I ran mBJ calculations in VASP on 10 crystals that contain arsenic, and the table below collects their effective electron mass and band gap. Before these calculations, all structures were relaxed with r2SCAN. The mean atomic mass is not a calculated result. It follows directly from the formula.

| crystal | electron mass (mₑ) | mean atomic mass (u) | band gap (eV) |
|---|---|---|---|
| MgSiAs2O8 (Amm2) | 0.508 | 27.52 | 3.95 |
| Li2SbAsO6 (R3) | 0.613 | 30.66 | 5.15 |
| CaAlAsO (P6_3mc) | 0.347 | 39.50 | 2.88 |
| CsHgAs3O6 (R3) | 1.281 | 59.48 | 2.74 |
| ZnGeAsP (I2_12_12_1) | 0.251 | 60.98 | 1.62 |
| Al3CuAs2Te2 (P-4m2) | 0.414 | 68.69 | 1.31 |
| Ag3AsS3 (C2/c) | 1.297 | 70.67 | 2.32 |
| ZnCdSn2As2P2 (P1) | 0.084 | 78.38 | 0.91 |
| Ag3AsSe3 (R3c) | 0.464 | 90.78 | 1.16 |
| Bi3AsTe5Se (Cm) | 0.169 | 141.88 | 0.81 |

The band gap and the mean atomic mass tend to move in opposite directions in this table. Li2SbAsO6 and MgSiAs2O8 do not fit the tendency. With 5.15 eV against 3.95 eV, Li2SbAsO6 has the larger band gap, while its mean atomic mass of 30.66 u is higher than the 27.52 u of MgSiAs2O8.

The crystals that contain oxygen, 4 in number, average 3.68 eV in band gap, while the rest average 1.35 eV. For band gap, the range runs from 0.81 eV for Bi3AsTe5Se up to 5.15 eV for Li2SbAsO6.